Calculated elastic constant C13, elastic constant C33 and shear modulus of 10 crystals that contain silicon (PET-OMAD-S+D3(BJ), UPET 0.3.1).

```
crystal           C13 (GPa)  C33 (GPa)  shear modulus (GPa)
ZrSi5C6 (P31m)        97.45        407               121.20
SiGe5N8 (R-3m)        68.73        616               192.58
Si2SnC3 (P3m1)        73.75        442               126.15
SiSnC2 (P3m1)         70.44        405               108.05
Si5SnC6 (P31m)        64.00        493               158.72
Ru4Si3Ge (R3)        133.16        369                97.50
Si5PbC6 (P3m1)        64.56        475               137.16
TiSi3C4 (R3m)         88.05        443                89.60
Zn2SiGeSb4 (I-4)      45.72         80                27.55
Si5SnC6 (P3m1)        66.54        494               147.59
```

Of all entries, SiGe5N8 has the highest shear modulus and Zn2SiGeSb4 the lowest shear modulus, at 192.58 GPa and 27.55 GPa. Where the shear modulus is higher, the elastic constant C33 is mostly higher as well. ZrSi5C6 is an exception: its shear modulus is higher than that of TiSi3C4 (121.20 GPa against 89.60 GPa), yet its elastic constant C33 is lower (407 GPa against 443 GPa).